Listed below are 10 crystals of three elements together with their formation energy and density, as calculated in Quantum ESPRESSO 7.5 at the PBE+D3(BJ) level.

| crystal | structure | formation energy (eV/atom) | density (g/cm³) |
|---|---|---|---|
| GePbP2 | R3m | 0.1556 | 5.3 |
| CdPTe3 | C2/m | -0.0129 | 5.8 |
| TlHg3O2 | Pmma | -0.0429 | 10.0 |
| SiPBr | Ima2 | -0.0902 | 2.9 |
| HgPbTe2 | R3m | -0.0336 | 7.3 |
| AlB5Sb6 | P-62m | 0.8770 | 4.9 |
| SiPI | Ima2 | 0.0145 | 3.6 |
| SiPCl | Ima2 | -0.1683 | 2.1 |
| SnPbAs2 | R3m | 0.0920 | 5.9 |
| Ga3InTe4 | P3m1 | -0.2821 | 5.5 |

The highest density in the table belongs to TlHg3O2, at 10.0 g/cm³, and the lowest to SiPCl, at 2.1 g/cm³. Across the table, the formation energy does not follow the density in any clear way. Down the group, the density climbs steadily: SiPCl 2.1 g/cm³, SiPBr 2.9 g/cm³, SiPI 3.6 g/cm³.